Calculated formation energy and volume per atom of crystals of three elements

The 13 crystals of three elements in the table are listed with their formation energy and volume per atom. These were obtained from calculations with PET-OMAD-S in UPET 0.3.1. Unlike the other columns, the mean atomic mass is fixed by the chemical formula.

```
crystal   structure  mean atomic mass (u)  formation energy (eV/atom)  volume per atom (Å³)
Nb3CN2       P6_322                 53.12                       -1.11                 10.58
Sc2BC2       I4/mmm                 24.95                       -0.63                 11.52
Nb2SiC       P4/mmm                 56.48                       -0.08                 13.84
Ga3PN2         P3m1                 44.69                       -0.32                 13.91
GaBiH6        Fm-3m                 35.59                        0.32                 13.95
LaHfN2         R-3m                 86.35                       -1.63                 14.10
Ga3SbN2       I-4m2                 59.82                       -0.15                 16.16
Al4CuIr        Pmmn                 60.62                       -0.39                 16.28
Si3Ge2C       I-4m2                 40.25                        0.24                 16.93
LuRe6Sn6     P6/mmm                154.19                        0.24                 18.40
Sc2PbS4        Pnma                 60.76                       -1.58                 20.93
MgHg4S5         R3m                 98.70                       -0.43                 24.74
AlGa3Bi4        R3m                134.01                        0.07                 31.76
```

The volume per atom does not follow the formation energy in any evident way in this table. The formation energy ranges from -1.63 eV/atom for LaHfN2 to 0.32 eV/atom for GaBiH6. For the 4 crystals that contain gallium, the formation energy averages -0.02 eV/atom, compared with -0.60 eV/atom for all others.